All entries in the table come from PBE calculations in the unnamed code and give the Debye temperature and elastic constant C12 of 16 crystals that contain hafnium.

```
crystal              elastic Debye temperature (K)  C12 (GPa)
ZrHfBe10 (P6/mmm)                            741.8      83.26
HfBe5 (P6/mmm)                               675.3      83.19
HfCoO3 (R-3)                                 354.0     161.97
HfTiAlCuO6 (R3)                              474.5     176.89
HfTiN2 (P4/nmm)                              604.8     205.43
HfMoCN (P-3m1)                               527.3     109.63
Ba2SrHf3O9 (P4/mmm)                          474.8      77.82
HfTi2PbO6 (P4/mmm)                           294.8      80.58
Hf3Si3N8 (P-6)                               369.9     151.33
ZrHfTiGeO8 (I-4)                             432.0     170.90
HfPbO3 (P4/mbm)                              395.0     101.53
HfB2 (P6/mmm)                                709.1      66.87
KHf2AlO6 (Fm-3m)                             462.7      68.11
HfTi2Pb3O9 (P4mm)                            269.8      80.80
HfPdBi (I4mm)                                170.0      70.37
HfSO (P2_13)                                 357.3      99.37
```

The elastic constant C12 is highest for HfTiN2, at 205.43 GPa, and lowest for HfB2, at 66.87 GPa. The table shows no clear relation between Debye temperature and elastic constant C12.

HfCoO3 and HfSO have nearly the same Debye temperature, 354.0 K and 357.3 K, but their elastic constant C12 differs clearly, 161.97 GPa against 99.37 GPa. The 3 crystals that contain nitrogen have a mean elastic constant C12 of 155.46 GPa, the others one of 101.67 GPa.